## Survey of Fermi velocity and density of states near the Fermi level in crystals that contain tellurium

The table lists the Fermi velocity and density of states near the Fermi level of 8 crystals that contain tellurium, calculated with LAK in VASP. The crystal structures were relaxed beforehand with PBE. Mean atomic masses are taken from the formulas, not from the calculations.

```
crystal	structure	mean atomic mass (u)	mean Fermi velocity (×10⁵ m/s)	DOS within 0.2 eV of the Fermi level (states/eV per atom)
NbBiTe2	P-3m1	139	3.593	0.9
LuNbTe2	P-3m1	131	3.190	0.4
Hf2TeN	Pmm2	125	4.107	0.4
CuSbTe2	R3m	110	3.725	0.3
InCuTe2	C2/m	108	5.557	0.6
YAuTeO	P3m1	107	3.076	0.3
Pd2TeSe	P-6m2	105	5.005	0.5
YAgTeO	P3m1	85	2.734	0.2
```

The Fermi velocity ranges from 2.734 ×10⁵ m/s for YAgTeO to 5.557 ×10⁵ m/s for InCuTe2. The density of states near the Fermi level and the Fermi velocity broadly increase together across the table.

NbBiTe2 and Hf2TeN depart from this. NbBiTe2 has the higher density of states near the Fermi level (0.9 states/eV per atom against 0.4 states/eV per atom), yet its Fermi velocity is lower (3.593 ×10⁵ m/s against 4.107 ×10⁵ m/s). LuNbTe2 and CuSbTe2 form a further exception. Although LuNbTe2 has a higher density of states near the Fermi level (0.4 states/eV per atom, compared with 0.3 states/eV per atom for CuSbTe2), its Fermi velocity is lower: 3.190 ×10⁵ m/s, compared with 3.725 ×10⁵ m/s.